# Computed lattice parameter a and formation energy across crystals of space group P-3m1 that contain nitrogen

This table brings together the lattice parameter a and formation energy of 11 crystals of space group P-3m1 that contain nitrogen. The numbers come from calculations with LDA in VASP.

```
crystal     a (Å)  formation energy (eV/atom)
NbCrMo2N4  2.8158                       -1.01
TiMoN2     2.8164                       -1.42
WMo3N4     2.8205                       -0.78
NbMoN2     2.8818                       -1.06
NbAlN2     2.8904                       -1.44
Al5InN6    2.9115                       -1.29
Ti3CN2     2.9775                       -1.78
Ga2InN3    3.0617                       -0.20
TaNb2CN2   3.1114                       -1.06
Hf2CN      3.1445                       -1.49
InBi2N3    3.4699                        0.37
```

Among these crystals, InBi2N3 has the largest lattice parameter a, at 3.4699 Å, while NbCrMo2N4 has the smallest lattice parameter a, at 2.8158 Å. Across this set, knowing the formation energy of a crystal says little about its lattice parameter a. The 4 crystals that contain molybdenum have a mean lattice parameter a of 2.8336 Å, compared with 3.0810 Å for the rest.